Elastic constant C13, elastic constant C12 and transverse speed of sound across crystals that contain aluminium

This entry covers 9 crystals that contain aluminium. Their elastic constant C13, elastic constant C12 and transverse speed of sound come from MACE-MPA-0 calculations run in MACE.

| crystal | C13 (GPa) | C12 (GPa) | transverse speed of sound (km/s) |
|---|---|---|---|
| AlInBi2 (R3m) | 25 | 26.2 | 1.28 |
| Al2SbP (P-4m2) | 56 | 38.6 | 3.15 |
| Al2Ga4As5P (P3m1) | 41 | 57.8 | 2.83 |
| Al5As2P2N (R3m) | 65 | 84.3 | 2.68 |
| ScAlBi2O6 (P-6m2) | 107 | 116.4 | 2.51 |
| Lu2ScAlO6 (P4/mmm) | 87 | 141.5 | 3.71 |
| Al3GaO6 (R3) | 118 | 159.2 | 5.32 |
| LuAl3O6 (R3) | 98 | 161.2 | 4.11 |
| Cr2AlWN4 (P3m1) | 141 | 167.6 | 3.75 |

Al3GaO6 has the highest transverse speed of sound in the table, at 5.32 km/s, and AlInBi2 the lowest, at 1.28 km/s. In general, where the elastic constant C12 is higher, the transverse speed of sound is higher too, with some exceptions. It does not hold for ScAlBi2O6 and Al2SbP. Here the crystal with the higher elastic constant C12, ScAlBi2O6 (116.4 GPa against 38.6 GPa), is also the one whose transverse speed of sound is lower (2.51 km/s against 3.15 km/s). The 4 crystals that contain oxygen have a mean transverse speed of sound of 3.91 km/s, the others one of 2.74 km/s.